### Films that contain hafnium: ionisation energy, electron affinity and minimum direct gap

Calculations with HSE06@PBE in GPAW 26.7.0 gave the ionisation energy, electron affinity and minimum direct gap of 9 films that contain hafnium, which are collected in the table. Before these calculations, the structures were relaxed with PBE, which is not the method used here.

```
crystal         crystal structure                    film  ionisation energy (eV)  electron affinity (eV)  minimum direct gap (eV)
Hf2S3O(001)                  P2_1                  13.1 Å                   5.947                     3.4                      2.8
Li2HfF6(11-20)              P-31m                   5.0 Å                  10.341                     1.1                      9.2
MgHfN2(110)                 I-42d                   3.4 Å                   4.753                     2.4                      2.4
Ba2HfO4(001)               I4/mmm                  13.5 Å                   4.824                     0.8                      4.1
HfGeO4(001)                I4_1/a                   8.0 Å                   8.822                     3.6                      5.5
HfSiO4(110)                 F-43m                   5.8 Å                   9.011                     2.7                      6.3
HfPbS3(010)                  Pnma                   5.7 Å                   6.390                     3.7                      2.8
Zr2HfO6(010)                    –  8 Å, Hf at the surface                   5.091                     1.6                      3.5
Sr2ZrHfO6(001)             P2_1/c                   8.8 Å                   6.967                     1.9                      5.1
```

The data show that a higher ionisation energy is usually found alongside a larger minimum direct gap. An exception is found in Ba2HfO4(001) and HfPbS3(010): the minimum direct gap of Ba2HfO4(001) is larger (4.1 eV against 2.8 eV), but its ionisation energy of 4.824 eV is lower than the 6.390 eV of HfPbS3(010). The highest ionisation energy in the table is that of Li2HfF6(11-20), at 10.341 eV, and the lowest is that of MgHfN2(110), at 4.753 eV.